Results for crystals of three elements: degree of spin polarisation near the Fermi level and net spin moment per atom

For 12 crystals of three elements, the degree of spin polarisation near the Fermi level and net spin moment per atom were calculated with PBE in VASP and are given below.

| crystal | degree of spin polarisation (%) | net moment per atom (μB) |
|---|---|---|
| BaVSe3 (P6_3/mmc) | 70.2 | 0.18 |
| Fe2TeO (P2_1/m) | 72.8 | 0.21 |
| Nb2Ni3Ag (R-3m) | 7.6 | 0.27 |
| GaFe2B2 (Cmmm) | 0.3 | 0.55 |
| TiFe3B4 (Pm) | 22.6 | 0.62 |
| CoNiPd2 (Cm) | 77.2 | 0.82 |
| MnCuAg2 (P4/mmm) | 30.8 | 1.01 |
| Zn2Fe3Ni5 (P4/mmm) | 38.5 | 1.01 |
| GdV2Ge2 (I4/mmm) | 7.8 | 1.41 |
| MnFe2Ni5 (Pmmm) | 56.8 | 1.52 |
| Fe6PtGe (P4/mmm) | 32.3 | 1.82 |
| Fe4Ni2Pt (R-3m) | 72.6 | 1.85 |

- Fe4Ni2Pt marks the upper end of the net spin moment per atom range with 1.85 μB, and BaVSe3 the lower end with 0.18 μB.
- The degree of spin polarisation near the Fermi level does not follow the net spin moment per atom in any clear way.
- Fe6PtGe and Fe4Ni2Pt have nearly the same net spin moment per atom (1.82 μB and 1.85 μB) but clearly different degrees of spin polarisation near the Fermi level (32.3 % and 72.6 %).